**Crystals that contain tantalum: density and mean nearest-neighbour distance**

Calculations with PBE+D3(BJ) in GPAW 26.7.0 were performed for 6 crystals that contain tantalum, and the resulting density and mean nearest-neighbour distance are collected in the table below. It should be noted that the mean atomic mass is taken from the formula rather than from the calculations.

```
crystal	structure	density (g/cm³)	mean nearest-neighbour distance (Å)	mean atomic mass (u)
ZrHf2TaSe8	C2/m	7.50	2.635	105
TaMo3Se3S5	Pm	6.47	2.441	72
TaBiTe2Se2	P3m1	8.57	2.821	134
Ta3ReTe4S4	Pm	8.81	2.533	114
TaPtS4	P2/m	7.32	2.428	84
TaMo3Se8	P-6m2	7.59	2.543	92
```

For most entries, a higher mean atomic mass is accompanied by a larger mean nearest-neighbour distance. This does not hold for Ta3ReTe4S4 and ZrHf2TaSe8. The mean atomic mass of Ta3ReTe4S4 is higher (114 u against 105 u), but its mean nearest-neighbour distance is smaller (2.533 Å against 2.635 Å). In this set, the mean nearest-neighbour distance is largest for TaBiTe2Se2 and smallest for TaPtS4, with values of 2.821 Å and 2.428 Å.